Listed here are 8 crystals of space group R3 with their elastic constant C44, bulk modulus and density. I obtained every value from PET-OMat-S calculations run in UPET 0.3.1.

| crystal | C44 (GPa) | bulk modulus (GPa) | density (g/cm³) |
|---|---|---|---|
| AlGa5Sb3As3 | 24.76 | 49.06 | 5.0 |
| NaFeSb2O6 | 31.15 | 43.01 | 5.0 |
| AlGa5Sb6 | 23.79 | 44.31 | 5.1 |
| VCr3Si4 | 103.46 | 177.57 | 5.3 |
| SrFeReAsO6 | 20.72 | 69.96 | 6.1 |
| Al5Cu5Ru2 | 57.28 | 132.29 | 6.7 |
| Li2HfWO6 | 110.24 | 129.54 | 7.1 |
| Ni3RuSn4 | 37.85 | 118.82 | 9.4 |

As a rule, a higher bulk modulus goes with a higher elastic constant C44 in this table, with some exceptions. SrFeReAsO6 and NaFeSb2O6 go against this: SrFeReAsO6 has the higher bulk modulus of the two (69.96 GPa against 43.01 GPa), yet its elastic constant C44 is lower (20.72 GPa against 31.15 GPa).

I cannot tell from these calculations whether every crystal listed can be made, and some are known only on paper.